## Calculated density of states near the Fermi level, formation energy and volume per atom of crystals that contain scandium

We calculated the density of states near the Fermi level, formation energy and volume per atom of 11 crystals that contain scandium. The method was revPBE. The calculations ran in GPAW 26.7.0. The column with the mean atomic mass needs no calculation. The formula determines it. The results here use revPBE. It usually overestimates volumes slightly, which makes densities slightly too low.

| crystal | DOS within 0.2 eV of the Fermi level (states/eV per atom) | formation energy (eV/atom) | mean atomic mass (u) | volume per atom (Å³) |
|---|---|---|---|---|
| Sc2PI3 (P4/mmm) | 0.46 | -0.829 | 83.6 | 31.20 |
| ScBi (rock salt) | 0.20 | -0.672 | 127.0 | 27.97 |
| Sc2PBr3 (P4/mmm) | 0.37 | -1.245 | 60.1 | 26.36 |
| ScSb (rock salt) | 0.18 | -0.938 | 83.4 | 25.96 |
| Sc2PCl3 (P4/mmm) | 0.33 | -1.538 | 37.9 | 23.50 |
| ScGaAu (P6_3mc) | 0.60 | -0.726 | 103.9 | 19.11 |
| ScAlAu (P6_3mc) | 0.58 | -0.738 | 89.6 | 19.01 |
| Sc2ZnSi (P4/mmm) | 0.77 | -0.450 | 45.8 | 18.64 |
| ScP2 (P6/mmm) | 0.48 | -0.477 | 35.6 | 17.06 |
| ScB2 (P6/mmm) | 0.31 | -0.833 | 22.2 | 10.17 |
| ScC2 (P6/mmm) | 0.35 | 0.392 | 23.0 | 8.53 |

Crystals with a larger volume per atom mostly have a higher mean atomic mass as well. An exception is Sc2PBr3. Its volume per atom of 26.36 Å³ is larger than the 19.11 Å³ of ScGaAu. Its mean atomic mass of 60.1 u is lower than the 103.9 u of ScGaAu.